Computed formation energy and band gap for crystals that contain molybdenum

We calculated the formation energy and band gap of 8 crystals that contain molybdenum with r2SCAN+D3(BJ) in GPAW. The results are collected in the table. Mean atomic masses are obtained from the chemical formula, not from the calculations.

| crystal | formation energy (eV/atom) | mean atomic mass (u) | band gap (eV) |
|---|---|---|---|
| Mo2Se3S (P-6m2) | -0.829 | 77 | 0.41 |
| WMoTe4 (P2_1/m) | -0.220 | 132 | 0.00 |
| MoTeSe (Pm) | -0.446 | 101 | 0.00 |
| TiW2MoSe8 (Pmm2) | -0.762 | 95 | 0.00 |
| WMo3Te7Se (Pm) | -0.295 | 120 | 0.00 |
| MoS3 (P4/ncc) | -0.549 | 48 | 1.14 |
| WMo2Se6 (Cm) | -0.717 | 94 | 1.02 |
| Mo2TeSe2S (Pm) | -0.706 | 85 | 0.72 |

In general, the mean atomic mass is lower where the band gap is larger. WMo2Se6 and Mo2Se3S run against this tendency. The band gap is 1.02 eV for WMo2Se6 and 0.41 eV for Mo2Se3S, but the mean atomic mass of WMo2Se6, 94 u, is higher than that of Mo2Se3S, 77 u. Crystals that contain sulfur, 3 in this table, reach a mean band gap of 0.76 eV. The remaining crystals have a mean of 0.20 eV.

Whether every crystal listed here can be synthesized is not established by these calculations. Some are known only as hypothetical structures.